## Calculated volume per atom, longitudinal speed of sound, shear modulus and transverse speed of sound of crystals of space group I4/mmm that contain germanium

This table contains 7 crystals of space group I4/mmm that contain germanium. Their volume per atom, longitudinal speed of sound, shear modulus and transverse speed of sound were computed in the unnamed code with PBEsol.

| crystal | volume per atom (Å³) | longitudinal speed of sound (km/s) | shear modulus (GPa) | transverse speed of sound (km/s) |
|---|---|---|---|---|
| CoGe2 | 13.76 | 4.64 | 30.9 | 1.94 |
| ThPd2Ge2 | 18.47 | 4.48 | 50.9 | 2.19 |
| ThRu2Ge2 | 17.85 | 5.00 | 75.3 | 2.64 |
| ReGe2 | 14.70 | 5.04 | 96.2 | 2.78 |
| W3Ge4 | 14.96 | 5.55 | 151.6 | 3.37 |
| WGe2 | 14.91 | 5.62 | 146.1 | 3.46 |
| Sc2Al4FeGe2 | 16.69 | 6.37 | 58.1 | 3.63 |

The smallest volume per atom was calculated for CoGe2 and the largest for ThPd2Ge2, with values of 13.76 Å³ and 18.47 Å³ respectively. No consistent trend of the longitudinal speed of sound with the volume per atom could be identified in the table.